Calculations with PBE in CP2K 2026.2 yield the maximum atomic spin moment, density of states near the Fermi level and work function of 8 films that contain manganese, which the table collects. The structures entering these calculations are those obtained earlier by relaxation with PBEsol.

```
crystal           crystal structure                     film  max. spin moment of an atom (μB)  DOS within 0.2 eV of the Fermi level (states/eV per atom)  work function (eV)
HfMnAu(001)                       –  12 Å, Mn at the surface                              4.56                                                      0.685                 3.5
MgMnS2(001)                       –  10 Å, Mn at the surface                              4.73                                                      0.086                 4.3
MnZn2Se3(001)                     –   8 Å, Zn at the surface                              4.57                                                      0.340                 4.5
Mn2Sb(100)                   P4/nmm                    7.7 Å                              3.78                                                      0.910                 4.0
MnNi3(111)               Cu3Au type                    6.1 Å                              3.86                                                      1.070                 4.8
MnFeNi3(100)                      –   7 Å, Mn at the surface                              4.08                                                      0.859                 4.2
MnGaNi2(100)                      –   8 Å, Mn at the surface                              4.46                                                      0.707                 4.5
Y5Mn5Al3Pb2(100)                  –  10 Å, Pb at the surface                              3.24                                                      0.895                 3.6
```

The maximum atomic spin moment and the density of states near the Fermi level mostly move in opposite directions: crystals with a larger maximum atomic spin moment usually show a lower density of states near the Fermi level. MnNi3(111) and Y5Mn5Al3Pb2(100) go against this tendency: MnNi3(111) has the larger maximum atomic spin moment of the two (3.86 μB against 3.24 μB), yet its density of states near the Fermi level, 1.070 states/eV per atom, is higher than that of Y5Mn5Al3Pb2(100), 0.895 states/eV per atom. The largest maximum atomic spin moment in the table belongs to MgMnS2(001), the smallest maximum atomic spin moment to Y5Mn5Al3Pb2(100).